### Calculated surface energy and band gap of films with (11-20) faces

Here 16 films with (11-20) faces are set side by side by their surface energy and band gap. Every value was computed with PBE using VASP.

| crystal | crystal structure | film | surface energy (J/m²) | band gap (eV) |
|---|---|---|---|---|
| SrCaTeS(11-20) | R3m | 6.6 Å | 0.67 | 1.31 |
| NiAuSn2(11-20) | P-3m1 | 8.3 Å | 0.86 | 0.00 |
| Pt(11-20) | hcp | 4.1 Å | 1.84 | 0.00 |
| CuBi(11-20) | NiAs type | 6.6 Å | 0.58 | 0.00 |
| AlGaB2N4(11-20) | P3m1 | 5.8 Å | 0.23 | 2.02 |
| Cs2O(11-20) | R-3m | 6.4 Å | 0.17 | 0.63 |
| Cd2TeSe(11-20) | R3m | 6.8 Å | 0.23 | 1.40 |
| ZrHf(11-20) | WC type | 8.0 Å | 1.75 | 0.00 |
| CdPbSeS(11-20) | R3m | 6.3 Å | 0.27 | 1.65 |
| Ba2ScAsC(11-20) | P-6m2 | 4.2 Å | 0.32 | 0.00 |
| Ga2BiSb(11-20) | R3m | 6.7 Å | 0.39 | 0.00 |
| CdSiN2(11-20) | R3m | 7.9 Å | 0.28 | 0.48 |
| Cu2Pt(11-20) | P-3m1 | 5.4 Å | 1.70 | 0.00 |
| TiMoC(11-20) | P3m1 | 4.5 Å | 2.91 | 0.00 |
| InCuAgPd(11-20) | P3m1 | 6.1 Å | 0.71 | 0.00 |
| Si5Pb3(11-20) | R3m | 6.4 Å | 0.38 | 0.00 |

Of all the crystals listed, TiMoC(11-20) has the highest surface energy, namely 2.91 J/m², and Cs2O(11-20) the lowest, namely 0.17 J/m². In most cases, the crystals with the higher surface energy turn out to be the ones with the smaller band gap. Not every crystal follows suit. Although SrCaTeS(11-20) exceeds Ba2ScAsC(11-20) in surface energy, with 0.67 J/m² against 0.32 J/m², its band gap of 1.31 eV is larger than that of Ba2ScAsC(11-20), which is 0.00 eV. Another counterexample comes from CdPbSeS(11-20) and Cs2O(11-20). Although CdPbSeS(11-20) has a higher surface energy (0.27 J/m² versus 0.17 J/m²), its band gap is larger than that of Cs2O(11-20), at 1.65 eV against 0.63 eV. Averaged over the 3 crystals that contain cadmium, the surface energy comes to 0.26 J/m². The remaining crystals average 0.96 J/m².